Calculated band gaps of crystals of space group P-42_1m

For a first look at crystals of space group P-42_1m, the table shows the band gaps of 9 of them, as calculated with LDA in SIESTA. A different method, PBE, was used earlier to relax the crystal structures. One column is different from the rest: the mean atomic mass follows from the formula and is not a calculated result.

\begin{tabular}{lrr}
\hline
crystal & mean atomic mass (u) & band gap (eV) \\
\hline
TiSiO4 & 23.3 & 1.4 \\
SiGeO4 & 27.5 & 2.4 \\
ZrSiO4 & 30.6 & 2.5 \\
MgNb2O6 & 34.0 & 2.4 \\
Li3PSe2S2 & 34.2 & 2.0 \\
SnSiO4 & 35.1 & 1.5 \\
TiRuO4 & 35.5 & 0.0 \\
WO3 & 58.0 & 0.9 \\
PtIrO4 & 75.2 & 0.0 \\
\hline
\end{tabular}

The mean atomic mass and the band gap tend to move in opposite directions: where the mean atomic mass is higher, the band gap is mostly smaller. The trend is not followed by MgNb2O6 and TiSiO4. The mean atomic mass of MgNb2O6 is higher (34.0 u, against 23.3 u for TiSiO4), while the band gap of MgNb2O6, at 2.4 eV, is larger than the 1.4 eV of TiSiO4. The crystals that contain silicon, 4 in all, have a mean band gap of 1.9 eV, while the other crystals have a mean of 1.1 eV. Keep in mind that band gaps calculated with LDA are usually smaller than measured ones.